Using VASP with PBEsol, I calculated the density and effective electron mass of 8 crystals of space group I-4, and these are the values.

```
crystal,density (g/cm³),electron mass (mₑ)
LaScTa2O8,7.62,3.511
Al2AsPO8,2.47,0.699
NaSrLiGeS4,3.05,0.519
BaSrHfSnO6,7.43,0.375
MgAlGaSe4,4.14,0.194
ZnAu2SiS4,6.42,0.115
AlInHgTe4,6.15,0.096
Zn2SiSnAs4,5.17,0.037
```

LaScTa2O8 has the highest density in the table (7.62 g/cm³), and Al2AsPO8 has the lowest density (2.47 g/cm³). I find no clear link between the density and the effective electron mass in this set. For the 3 crystals that contain aluminium, the density averages 4.25 g/cm³, while the others average 5.94 g/cm³.